### C-axis product of resistivity and mean free path and formation energy computed for crystals of space group P3m1

Calculations with r2SCAN in the unnamed code give the c-axis product of resistivity and mean free path and formation energy of the 15 crystals of space group P3m1 shown in the table.

| crystal | c-axis product of resistivity and mean free path (×10⁻¹⁶ Ω m²) | formation energy (eV/atom) |
|---|---|---|
| Hf2WCN2 | 52.91 | −0.935 |
| TiWC | 46.10 | −0.559 |
| HfMoSi | 29.28 | −0.085 |
| AlWCN | 28.33 | −0.337 |
| TiAl2Cu | 19.06 | −0.055 |
| In2AuPd2 | 16.82 | −0.454 |
| Al3CoNiRu | 16.24 | −0.659 |
| Al3CuAg | 15.04 | −0.052 |
| HfTaNb2C2 | 13.70 | −0.661 |
| TaWSiC | 11.84 | −0.153 |
| CuAgRhIr | 10.68 | 0.162 |
| Al2CuRh | 9.46 | −0.231 |
| ZrHfCN | 8.34 | −1.371 |
| TaNbN | 8.09 | −0.923 |
| VMoC | 8.01 | −0.393 |

- The formation energy ranges from −1.371 eV/atom for ZrHfCN to 0.162 eV/atom for CuAgRhIr.
- Within this set, the c-axis product of resistivity and mean free path does not follow the formation energy in any clear way.
- The mean formation energy is −0.892 eV/atom over the 4 crystals that contain nitrogen and −0.285 eV/atom over the rest.
- Although the formation energy of Hf2WCN2 (−0.935 eV/atom) nearly equals that of TaNbN (−0.923 eV/atom), the c-axis product of resistivity and mean free path differs clearly, 52.91 ×10⁻¹⁶ Ω m² for Hf2WCN2 and 8.09 ×10⁻¹⁶ Ω m² for TaNbN.